# The formation energy, volume per atom and density of crystals of space group R-3c

Calculations with SevenNet-l3i5+D3(BJ) in SevenNet 0.13.0 give the formation energy, volume per atom and density of the 12 crystals of space group R-3c listed below. Mean atomic masses are given by the formula of each crystal and are not results of the calculations.

| crystal | formation energy (eV/atom) | mean atomic mass (u) | volume per atom (Å³) | density (g/cm³) |
|---|---|---|---|---|
| In2S3 | −0.660 | 65.16 | 22.2 | 4.88 |
| TaCuO3 | −2.004 | 58.50 | 11.1 | 8.75 |
| In2O3 | −1.645 | 55.53 | 13.0 | 7.07 |
| LiBiO3 | −1.273 | 52.78 | 12.2 | 7.18 |
| Y2O3 | −3.592 | 45.16 | 14.7 | 5.11 |
| CdCO3 | −1.394 | 34.48 | 11.8 | 4.86 |
| YAlO3 | −3.400 | 32.78 | 10.2 | 5.34 |
| LiAsO3 | −1.381 | 25.97 | 10.8 | 3.98 |
| ZnCO3 | −1.453 | 25.08 | 9.6 | 4.34 |
| LiPO3 | −2.102 | 17.18 | 10.5 | 2.71 |
| KBe2BO3F2 | −2.881 | 17.10 | 11.8 | 2.41 |
| LiNO3 | −1.050 | 13.79 | 9.7 | 2.37 |

There is a tendency for the volume per atom to be larger in crystals whose mean atomic mass is higher. The tendency does not hold for YAlO3 and KBe2BO3F2. The mean atomic mass of YAlO3 is higher (32.78 u against 17.10 u), but its volume per atom is smaller (10.2 Å³ against 11.8 Å³).